Calculated mean nearest-neighbour distance and band gap for crystals that contain nitrogen

For 11 crystals that contain nitrogen, the table gives the mean nearest-neighbour distance and band gap calculated with rev-vdW-DF2 in Quantum ESPRESSO 7.5. It remains open from these calculations whether each crystal can be made. Several of them exist only on paper.

| crystal | structure | mean nearest-neighbour distance (Å) | band gap (eV) |
|---|---|---|---|
| GaB3PN3 | P-6m2 | 1.79 | 0.000 |
| Al2PN | P-3m1 | 2.22 | 0.000 |
| B2PN | Pmm2 | 1.56 | 1.317 |
| TiN | rock salt | 2.12 | 0.000 |
| YAlB2N4 | P3m1 | 1.75 | 0.488 |
| AlPN2 | C2/m | 1.72 | 1.255 |
| GaB5P3N3 | P-6m2 | 1.75 | 0.616 |
| NbN | WC type | 2.23 | 0.000 |
| ScAlB2N4 | P3m1 | 1.72 | 1.140 |
| ZnPbNCl | P3m1 | 2.13 | 1.363 |
| InB2N3 | R-3c | 1.57 | 2.088 |

Where the band gap is larger, the mean nearest-neighbour distance tends to be smaller. One exception is ZnPbNCl: its band gap is larger than that of YAlB2N4 (1.363 eV against 0.488 eV), yet its mean nearest-neighbour distance is larger (2.13 Å against 1.75 Å).